**Effective electron mass and minimum direct gap computed for crystals that contain aluminium**

For 12 crystals that contain aluminium, the table gives the effective electron mass and minimum direct gap as calculated in VASP 6.6.1 at the PBEsol level.

| crystal | electron mass (mₑ) | minimum direct gap (eV) |
|---|---|---|
| ScAlO3 (I4/mcm) | 1.18 | 2.73 |
| AlNO4 (P6_3mc) | 0.74 | 4.56 |
| AlInS3 (R-3c) | 0.13 | 1.25 |
| Al5InAs4P2 (Pmm2) | 0.30 | 1.28 |
| Mg4ScAlO7 (P6_3/mmc) | 0.43 | 3.40 |
| Al5In3As8 (P3m1) | 0.06 | 0.56 |
| AlIn2BN4 (Cm) | 0.16 | 0.73 |
| ScAlB2N4 (P-42m) | 0.55 | 2.63 |
| ScAl2B5P8 (Cm) | 0.34 | 0.31 |
| AlInO3 (Cm) | 0.26 | 2.10 |
| Al3InAs4 (R3m) | 0.08 | 0.92 |
| AlNO4 (P3_221) | 0.55 | 5.67 |

Of all entries, ScAlO3 has the largest effective electron mass (1.18 mₑ) and Al5In3As8 the smallest effective electron mass (0.06 mₑ). There is a tendency for the effective electron mass to be larger when the minimum direct gap is larger. AlInS3 and ScAl2B5P8 go against this tendency. AlInS3 has the larger minimum direct gap (1.25 eV against 0.31 eV), yet its effective electron mass is smaller: 0.13 mₑ against 0.34 mₑ.

These results say nothing about whether each crystal can actually be made, and some are known only from calculations.